20 crystals that contain zinc were calculated with LDA in VASP. The table gives their band gap and volume per atom. The mean atomic mass is derived from the composition alone, not from the calculations.

```
crystal             band gap (eV)  volume per atom (Å³)  mean atomic mass (u)
ZnGeN2 (Ima2)                 0.0                  13.1                  41.5
Mg4ZnHgAs4 (P3m1)             0.0                  20.0                  66.3
Zn2SO (P4/mmm)                0.0                  12.5                  44.7
Zr2Zn (I4/mmm)                0.0                  19.1                  82.6
Mg2Zn3CdSe6 (P31m)            1.3                  23.8                  69.2
Zn2CdTe3 (P3m1)               0.8                  29.0                 104.3
MgZn2Te3 (Imm2)               1.6                  28.8                  89.6
Zn2GeSe4 (I-42m)              1.3                  23.0                  74.2
Zn2Si2SbAs3 (C2)              0.6                  22.2                  66.7
Zn6SeS5 (P3m1)                1.6                  19.2                  52.6
Zn5CdSe6 (P3m1)               0.8                  22.6                  76.1
Mg3ZnS4 (P-43m)               2.9                  21.1                  33.3
Sc3ZnO (Pm-3m)                0.0                  15.5                  43.2
Sc4ZnPt (C2/m)                0.0                  19.3                  73.4
Mn6ZnCuN2 (P4/mmm)            0.0                  10.0                  48.7
Mg2ZnCd3O6 (Cm)               0.6                  13.5                  45.6
ZnCu2SiSe4 (I-42m)            0.4                  20.2                  67.1
ZnBeSe2 (P-4m2)               2.4                  19.0                  58.1
Zn5CdTeSe3S2 (Cm)             0.6                  22.3                  72.3
MgZn4CdO6 (R3)                0.9                  12.1                  41.2
```

- Of all entries, Zn2CdTe3 reaches the largest volume per atom (29.0 Å³), while Mn6ZnCuN2 has the smallest (10.0 Å³).
- The volume per atom and the mean atomic mass tend to increase together across the table.
- The trend breaks for Zn2Si2SbAs3 and Zr2Zn. Although the volume per atom of Zn2Si2SbAs3 is larger, at 22.2 Å³ against 19.1 Å³, its mean atomic mass of 66.7 u is lower than the 82.6 u of Zr2Zn.
- Mg3ZnS4 is another exception. Its volume per atom is larger than that of Mn6ZnCuN2 (21.1 Å³ against 10.0 Å³), yet its mean atomic mass is lower than that of Mn6ZnCuN2 (33.3 u against 48.7 u).
- With volumes per atom of 19.1 Å³ and 19.2 Å³, Zr2Zn and Zn6SeS5 are almost equal in volume per atom, while their mean atomic masses of 82.6 u and 52.6 u differ clearly.
- 3 entries contain tellurium. Their volume per atom averages 26.7 Å³, compared with 18.0 Å³ for the others.